Table of work function, surface energy and density of states near the Fermi level for films with (110) faces

Below are the work function, surface energy and density of states near the Fermi level of 6 films with (110) faces, all computed with PBEsol using GPAW 26.7.0.

```
crystal       crystal structure    film  work function (eV)  surface energy (J/m²)  DOS within 0.2 eV of the Fermi level (states/eV per atom)
BaCa(110)             CsCl type  16.4 Å                 2.5                   0.42                                                       1.67
NiS(110)              rock salt  13.2 Å                 5.0                   0.92                                                       0.80
NaPb(110)                P4/mmm   4.8 Å                 3.3                   0.33                                                       0.76
Al2CoNi(110)             P4/mmm   8.0 Å                 4.9                   2.05                                                       0.63
W(110)                      bcc  13.4 Å                 4.9                   3.54                                                       0.62
IrMoO5(110)                Amm2   6.8 Å                 6.4                   1.13                                                       0.34
```

On the whole, the density of states near the Fermi level is lower where the surface energy is higher. Not all crystals follow this. BaCa(110) has a higher surface energy than NaPb(110) (0.42 J/m² against 0.33 J/m²) but a higher density of states near the Fermi level (1.67 states/eV per atom against 0.76 states/eV per atom). At 1.67 states/eV per atom, the density of states near the Fermi level of BaCa(110) is the highest in the table. At 0.34 states/eV per atom, that of IrMoO5(110) is the lowest.